## Crystals of space group Amm2: density, Young's modulus and bulk modulus

In this exercise we look at 7 crystals of space group Amm2. For each one, the density, Young's modulus and bulk modulus were calculated with SevenNet-0, using SevenNet 0.13.0. Some of the crystals in this list exist only on paper. Calculations of this kind do not settle whether all of them can be made.

| crystal | density (g/cm³) | Young's modulus (GPa) | bulk modulus (GPa) |
|---|---|---|---|
| MnFe2Ni3B6 | 6.96 | 167.77 | 219 |
| YFeNi2Pt2 | 11.36 | 127.46 | 158 |
| MgGeSnO5 | 4.98 | 159.48 | 144 |
| MgZnSn4O10 | 5.53 | 129.35 | 133 |
| Li2Ga4CuAgS8 | 3.68 | 59.84 | 51 |
| Ca8BiSb3O2 | 4.18 | 57.08 | 45 |
| Ca2NbBiO6 | 3.59 | 26.03 | 43 |

Comparing the columns, crystals with a higher density mostly have a higher bulk modulus as well. An exception appears with YFeNi2Pt2 and MnFe2Ni3B6. Although YFeNi2Pt2 has the higher density (11.36 g/cm³ against 6.96 g/cm³), its bulk modulus of 158 GPa is lower than the 219 GPa of MnFe2Ni3B6.